Below are 7 crystals of four elements. We calculated their minimum direct gaps with ωB97X, using VASP. The crystal structures were relaxed beforehand with another method, HSE06. The mean atomic mass is not a calculated result. It follows from the formula.

| crystal | structure | minimum direct gap (eV) | mean atomic mass (u) |
|---|---|---|---|
| Ba4BiPSe | I4mm | 4.435 | 124.03 |
| Ba4BiPS | I4mm | 4.798 | 117.33 |
| Ba4BiPO | I4mm | 5.295 | 115.04 |
| Ba3ZnP2O | P4/mmm | 5.705 | 79.33 |
| HfGeN2O | Cc | 9.247 | 59.03 |
| Ba2LaTaO6 | C2/m | 10.319 | 69.05 |
| Ba2LaTaO6 | R-3 | 10.403 | 69.05 |

As a rule, a larger minimum direct gap comes with a lower mean atomic mass. There may be exceptions. Compare Ba2LaTaO6 (R-3) (minimum direct gap 10.403 eV, mean atomic mass 69.05 u) with HfGeN2O (minimum direct gap 9.247 eV, mean atomic mass 59.03 u). Ba2LaTaO6 (R-3) has the larger minimum direct gap, yet the higher mean atomic mass.

Down one group, with all else fixed: Ba4BiPO 5.295 eV, Ba4BiPS 4.798 eV, Ba4BiPSe 4.435 eV. The minimum direct gap decreases at each step. The minimum direct gap is largest for Ba2LaTaO6 (R-3) (10.403 eV) and smallest for Ba4BiPSe (4.435 eV).